Calculated mean nearest-neighbour distance, ionisation energy, band gap and electron affinity for films that contain selenium

For 11 films that contain selenium, the mean nearest-neighbour distance, ionisation energy, band gap and electron affinity were calculated with PBEsol using the unnamed plane-wave code, and the results are collected in the table below.

| crystal | crystal structure | film | mean nearest-neighbour distance (Å) | ionisation energy (eV) | band gap (eV) | electron affinity (eV) |
|---|---|---|---|---|---|---|
| Mg2ZnSe2S(100) | Cmc2_1 | 6.2 Å | 2.4299 | 5.843 | 2.6 | 3.247 |
| MgZn4Se4S(11-20) | R3m | 4.0 Å | 2.3436 | 5.911 | 2.5 | 3.401 |
| Zn5TeSe4(100) | I-4m2 | 4.1 Å | 2.3844 | 5.359 | 2.0 | 3.349 |
| ZnSe(11-20) | R3m | 10.0 Å | 2.3961 | 5.716 | 1.9 | 3.815 |
| Zn5Te2Se2S(11-20) | R3m | 6.1 Å | 2.4161 | 5.496 | 1.8 | 3.736 |
| Mg2Cd2HgTeSe4(100) | C2 | 9.7 Å | 2.5703 | 5.857 | 1.1 | 4.747 |
| PbSe(110) | – | 9 Å, Pb at the surface | 2.8544 | 4.756 | 1.0 | 3.732 |
| Ag2SiSe3(100) | Cmc2_1 | 18.0 Å | 2.3674 | 5.287 | 0.9 | 4.368 |
| ZnHgSe2(100) | – | 11 Å, Se at the surface | 2.4503 | 5.483 | 0.8 | 4.634 |
| InCuSe2(110) | I-42d | 6.1 Å | 2.3986 | 5.149 | 0.6 | 4.538 |
| Cu2SiSe3(010) | Cc | 11.6 Å | 2.3018 | 5.115 | 0.2 | 4.887 |

Of the crystals listed, Cu2SiSe3(010) has the largest electron affinity, at 4.887 eV, and Mg2ZnSe2S(100) the smallest electron affinity, at 3.247 eV. Taken as a whole, the table suggests that a smaller electron affinity usually accompanies a larger band gap. An exception is ZnSe(11-20) compared with PbSe(110): although the band gap of ZnSe(11-20) is larger (1.9 eV against 1.0 eV), its electron affinity is larger (3.815 eV against 3.732 eV). Averaged over the 3 crystals that contain sulfur, the electron affinity is 3.461 eV. For the remaining crystals the average is 4.259 eV.